# The distance to the site's neighbours, substitution energy and change in volume per atom of magnesium-doped crystals that contain germanium

The table below lists the distance to the site's neighbours, substitution energy and change in volume per atom of 6 magnesium-doped crystals that contain germanium, all calculated with PET-OMAD-S in UPET 0.3.1.

| crystal | crystal structure | defect | mean distance to neighbours (Å) | substitution energy (eV) | change in volume (%) |
|---|---|---|---|---|---|
| LiGeBO4 | I-4 | Mg-doped, −1.2% biaxial strain in the (001) plane, cell of 56 atoms | 1.982 | -0.276 | 0.6 |
| CdGeP2 | I-42d | Mg-doped, cell of 32 atoms | 2.520 | -0.798 | -0.1 |
| Si4Ge3Sn | R3m | Mg-doped, cell of 32 atoms | 2.533 | 1.003 | -0.6 |
| SiGe | Cm | Mg-doped, cell of 24 atoms | 2.543 | 1.733 | 2.5 |
| Si3Ge | P3m1 | Mg-doped, cell of 36 atoms | 2.550 | 1.782 | 1.8 |
| Si4Ge | Cm | Mg-doped, cell of 30 atoms | 2.554 | 1.754 | 2.0 |

For substitution energy, Mg-doped Si3Ge sits at the upper end of the table with 1.782 eV and Mg-doped CdGeP2 at the lower end with -0.798 eV. As a loose trend, the substitution energy is higher in those crystals whose distance to the site's neighbours is larger.

The comparison of Mg-doped CdGeP2 with Mg-doped LiGeBO4 goes against the trend. With 2.520 Å to 1.982 Å, Mg-doped CdGeP2 has the larger distance to the site's neighbours, but with -0.798 eV to -0.276 eV, its substitution energy is the lower of the two. Mg-doped CdGeP2 (2.520 Å) and Mg-doped Si4Ge3Sn (2.533 Å) are a near match in distance to the site's neighbours. In substitution energy, however, they stand well apart, at -0.798 eV and 1.003 eV. Energies are quoted for neutral defects, with the pure elements serving as the source and sink of atoms.